For 10 crystals that contain carbon, the minimum direct gap and volume per atom were calculated in SIESTA 5.4.2 at the PBE+D3(BJ) level and are listed below. The mean atomic mass is not a calculated result. It follows directly from the formula.

\begin{tabular}{lrrrr}
\hline
crystal & structure & mean atomic mass (u) & minimum direct gap (eV) & volume per atom (Å³) \\
\hline
CO2 & Ima2 & 14.7 & 7.0 & 9.241 \\
CaCO3 & R-3c & 20.0 & 5.0 & 12.352 \\
KCaCO3F & P-6m2 & 22.6 & 4.6 & 14.364 \\
Si2CN4 & Aea2 & 17.7 & 4.2 & 13.124 \\
LiC & Immm & 9.5 & 3.1 & 11.257 \\
GeSiC2 & P3m1 & 31.2 & 3.1 & 11.265 \\
HgH4C4N2Cl2 & C2/m & 27.0 & 2.5 & 13.297 \\
Al4C3 & R-3m & 20.6 & 2.0 & 11.488 \\
Na2Zn2SeC & P4mm & 44.6 & 0.9 & 16.661 \\
SnC & zinc blende & 65.4 & 0.8 & 16.484 \\
\hline
\end{tabular}

At the top of the minimum direct gap range sits CO2 with 7.0 eV. At the bottom is SnC with 0.8 eV. Crystals with a larger minimum direct gap mostly have a lower mean atomic mass, though not in every case. One exception: CaCO3 has the larger minimum direct gap (5.0 eV against 3.1 eV for LiC), yet its mean atomic mass (20.0 u) is higher than that of LiC (9.5 u). Splitting the table, the 3 crystals that contain oxygen average 5.5 eV in minimum direct gap, while the remaining ones average 2.4 eV.